The table below lists the density of states near the Fermi level and formation energy I have calculated so far for 20 crystals of space group P4mm, using PBE in Quantum ESPRESSO 7.5. The mean atomic mass in the table is not a calculated result. It follows directly from the formula of each crystal.

| crystal | mean atomic mass (u) | DOS within 0.2 eV of the Fermi level (states/eV per atom) | formation energy (eV/atom) |
|---|---|---|---|
| Ta4AsBr | 146.4 | 0.68 | -0.20 |
| Ta4CBr | 136.0 | 0.75 | -0.04 |
| ZrInFeAu | 114.7 | 0.57 | -0.19 |
| La2Ga4Pd3Ir | 106.8 | 0.83 | -0.79 |
| Al2CoPtRu2 | 85.0 | 0.74 | -0.38 |
| CoNi2Cu4Pt | 78.2 | 1.06 | 0.08 |
| Fe2SeI2O | 76.7 | 0.96 | -0.38 |
| ZnFeNiSn | 74.7 | 0.76 | 0.09 |
| Al3NiRhIr | 72.5 | 0.44 | -0.87 |
| ZrHfNi6B | 70.3 | 0.46 | -0.46 |
| MnFe3Ni2Pd2 | 69.1 | 0.77 | -0.04 |
| NbCr2WN2 | 68.1 | 0.38 | -0.46 |
| Ti2HgN2 | 64.9 | 0.52 | -0.84 |
| Cd2Co3Ni3C2 | 60.2 | 0.75 | 0.06 |
| Mn3Cd2Ni3C2 | 59.0 | 0.84 | 0.03 |
| LaMoN3 | 55.4 | 0.10 | -0.90 |
| CoRuSi2 | 54.0 | 0.62 | -0.42 |
| V2CdC2 | 47.7 | 0.60 | 0.11 |
| Ti2CdN2 | 47.2 | 0.52 | -0.84 |
| Ti2ZnN2 | 37.8 | 0.51 | -0.82 |

CoNi2Cu4Pt comes out with the highest density of states near the Fermi level in the table, 1.06 states/eV per atom, while the lowest density of states near the Fermi level, 0.10 states/eV per atom, belongs to LaMoN3. On the whole, a higher formation energy is mostly found in the crystals whose density of states near the Fermi level is higher. The trend does not hold for Fe2SeI2O and V2CdC2. Although the density of states near the Fermi level of Fe2SeI2O is higher (0.96 states/eV per atom compared with 0.60 states/eV per atom), its formation energy of -0.38 eV/atom is lower than the 0.11 eV/atom of V2CdC2. La2Ga4Pd3Ir and Mn3Cd2Ni3C2 have nearly the same density of states near the Fermi level (0.83 states/eV per atom and 0.84 states/eV per atom), yet their formation energy differs clearly, at -0.79 eV/atom against 0.03 eV/atom. The mean density of states near the Fermi level differs between the two groups, at 0.41 states/eV per atom for the 5 crystals that contain nitrogen and 0.72 states/eV per atom for all others.